Calculated elastic constant C12 and density of crystals that contain lithium

Listed: elastic constant C12 and density of 9 crystals that contain lithium. All values were calculated with LDA in VASP 6.6.1.

```
crystal     structure  C12 (GPa)  density (g/cm³)
LiFe3      Cu3Au type      162.7             7.15
LiHf2BiO6       Fm-3m       85.0             8.48
Li5InTeN2      P4/mmm       32.5             3.60
Li3Zn           Fm-3m       27.2             2.41
LiAlTe2          R-3m       26.5             5.19
Li3Ga           Fm-3m       26.4             2.58
Li2P2C         I4/mmm       15.0             1.28
LiI         rock salt       14.2             4.53
LiH         rock salt       10.5             0.88
```

As a rule, the density rises with the elastic constant C12 in this table. Against the tendency, the density of Li3Zn is lower than that of LiI (2.41 g/cm³ against 4.53 g/cm³), although Li3Zn has the higher elastic constant C12 (27.2 GPa against 14.2 GPa). An exception is also observed between Li5InTeN2 and LiAlTe2. With elastic constant C12 values of 32.5 GPa and 26.5 GPa, the higher elastic constant C12 belongs to Li5InTeN2. However, the density of Li5InTeN2 (3.60 g/cm³) is lower than that of LiAlTe2 (5.19 g/cm³). Of all entries, the density is highest for LiHf2BiO6, at 8.48 g/cm³, and lowest for LiH, at 0.88 g/cm³.